Table: minimum optical phonon frequency, volume per atom and band gap of crystals of two elements

This table gives calculated values of the minimum optical phonon frequency, volume per atom and band gap for 10 crystals of two elements. All calculations were carried out with revPBE+D3 in SIESTA 5.4.2.

\begin{tabular}{lrrrr}
\hline
crystal & structure & min. optical phonon at Γ (cm⁻¹) & volume per atom (Å³) & band gap (eV) \\
\hline
Cu2O & Pn-3m & -38.4 & 13.29 & 0.437 \\
HgS & wurtzite & 14.9 & 25.60 & 0.000 \\
HgTe & wurtzite & 19.5 & 35.16 & 0.000 \\
ZnSe & wurtzite & 46.2 & 23.14 & 1.645 \\
ZnS & wurtzite & 53.8 & 19.66 & 2.649 \\
LaI3 & P6\_3/m & 54.6 & 39.29 & 2.266 \\
LaBr3 & P6\_3/m & 73.8 & 31.05 & 3.086 \\
LaCl3 & P6\_3/m & 82.7 & 26.50 & 3.808 \\
ZnO & wurtzite & 98.8 & 12.38 & 1.085 \\
BN & wurtzite & 485.9 & 5.93 & 5.398 \\
\hline
\end{tabular}

On the whole, the band gap is larger where the minimum optical phonon frequency is higher. ZnO and ZnS go against this tendency. The minimum optical phonon frequency is higher for ZnO (98.8 cm⁻¹) than for ZnS (53.8 cm⁻¹), whereas the band gap of ZnO, 1.085 eV, is smaller than that of ZnS, 2.649 eV. The minimum optical phonon frequency decreases steadily along the series LaCl3 82.7 cm⁻¹, LaBr3 73.8 cm⁻¹, LaI3 54.6 cm⁻¹, in which a single element is replaced by the next one down its group. The highest minimum optical phonon frequency here is that of BN, 485.9 cm⁻¹, and the lowest is found for Cu2O, −38.4 cm⁻¹. Any negative entries in the phonon table should be read as imaginary frequencies. Where one appears, the structure is not stable in the form given.